# Lattice parameter a and density of crystals of space group I4/mcm that contain oxygen

The table lists the lattice parameter a and density of 15 crystals of space group I4/mcm that contain oxygen, calculated with PET-OMat-S in UPET. The mean atomic mass required no calculation. It was determined from the formula of each crystal.

| crystal | a (Å) | density (g/cm³) | mean atomic mass (u) |
|---|---|---|---|
| Ba3GeO5 | 7.436 | 5.8 | 63 |
| BaZrO3 | 5.989 | 6.0 | 55 |
| ScInO3 | 5.793 | 5.3 | 42 |
| SrSnO3 | 5.745 | 6.1 | 51 |
| SrTaNO2 | 5.672 | 7.9 | 63 |
| MgZrO3 | 5.628 | 4.3 | 33 |
| SrRuO3 | 5.568 | 6.3 | 47 |
| SrTiO3 | 5.561 | 5.0 | 37 |
| GaInO3 | 5.544 | 6.8 | 47 |
| SrMnO3 | 5.458 | 5.4 | 38 |
| CaTiO3 | 5.416 | 3.9 | 27 |
| ScGaO3 | 5.387 | 5.1 | 33 |
| CaMnO3 | 5.284 | 4.4 | 29 |
| MnZnO3 | 5.230 | 5.6 | 34 |
| MgMnO3 | 5.165 | 4.3 | 25 |

A higher mean atomic mass generally went together with a larger lattice parameter a. SrMnO3 was an exception when compared with MgZrO3. Its mean atomic mass was higher, 38 u against 33 u, and yet its lattice parameter a was smaller, 5.458 Å against 5.628 Å. For MgMnO3 5.165 Å, CaMnO3 5.284 Å, SrMnO3 5.458 Å, in which one element moved down its group, the lattice parameter a went up at every step.